Estimated Vickers hardness, density and elastic constant C44 across crystals that contain nitrogen

This table holds calculated values of the estimated Vickers hardness, density and elastic constant C44 for 6 crystals that contain nitrogen. The calculations were done in VASP at the PBEsol level.

<table>
<tr><th>crystal</th><th>structure</th><th>estimated Vickers hardness (GPa)</th><th>density (g/cm³)</th><th>C44 (GPa)</th></tr>
<tr><td>Al4P3N</td><td>P-43m</td><td>8</td><td>2.568</td><td>70.2</td></tr>
<tr><td>AlGa3P3N</td><td>R3m</td><td>8</td><td>4.057</td><td>49.0</td></tr>
<tr><td>Ga2PN</td><td>R3m</td><td>9</td><td>4.926</td><td>54.1</td></tr>
<tr><td>Ga2PN</td><td>P-4m2</td><td>10</td><td>4.981</td><td>84.2</td></tr>
<tr><td>AlGa5As2N4</td><td>P3m1</td><td>8</td><td>5.526</td><td>43.8</td></tr>
<tr><td>Ga3InAs2N2</td><td>P3m1</td><td>6</td><td>5.910</td><td>27.8</td></tr>
</table>

There is a general tendency for the estimated Vickers hardness to be higher in crystals whose elastic constant C44 is higher. An exception appears with Al4P3N and Ga2PN (R3m). The estimated Vickers hardness of Al4P3N is lower (8 GPa, against 9 GPa for Ga2PN (R3m)), even though Al4P3N has the higher elastic constant C44 (70.2 GPa, against 54.1 GPa). Ga2PN (P-4m2) has the highest elastic constant C44 of the table, 84.2 GPa. At the other end is Ga3InAs2N2, with 27.8 GPa.